### Calculated band gap, mean nearest-neighbour distance and density: crystals of space group I-4

Below are band gap, mean nearest-neighbour distance and density for 17 crystals of space group I-4. The values were computed with HSE06, using VASP.

| crystal | band gap (eV) | mean nearest-neighbour distance (Å) | density (g/cm³) |
|---|---|---|---|
| ZnAgPO4 | 3.5 | 1.72 | 4.540 |
| CdCu2GeSe4 | 1.0 | 2.44 | 5.550 |
| GaInCdTe4 | 1.8 | 2.70 | 5.588 |
| ScZn2PN4 | 3.4 | 1.81 | 4.792 |
| GaCuHg2Te4 | 0.6 | 2.66 | 6.959 |
| CdCu2GeS4 | 1.8 | 2.30 | 4.528 |
| Zn2GeSnP4 | 2.0 | 2.37 | 4.325 |
| AlGaAg2S4 | 2.7 | 2.34 | 4.252 |
| GaAuHg2Te4 | 0.0 | 2.71 | 7.484 |
| Be2SiGeP4 | 1.6 | 2.19 | 2.978 |
| Ga4Si2SeS | 1.9 | 2.41 | 4.122 |
| Mg2AlAgS4 | 3.5 | 2.35 | 2.942 |
| CdCu2SnS4 | 1.3 | 2.37 | 4.687 |
| GaAgHg2Te4 | 0.5 | 2.71 | 6.854 |
| Al2CuAgTe4 | 2.1 | 2.65 | 5.242 |
| AlInAg2Se4 | 1.6 | 2.49 | 5.282 |
| Zn2AlCuTe4 | 2.0 | 2.62 | 5.384 |

The table shows a tendency toward a larger mean nearest-neighbour distance in crystals with a higher density. Compare ScZn2PN4 and Ga4Si2SeS: density 4.792 g/cm³ against 4.122 g/cm³, mean nearest-neighbour distance 1.81 Å against 2.41 Å. Here the higher density comes with a mean nearest-neighbour distance that is smaller.

Synthesizability is not addressed here. Some of the crystals are known only on paper.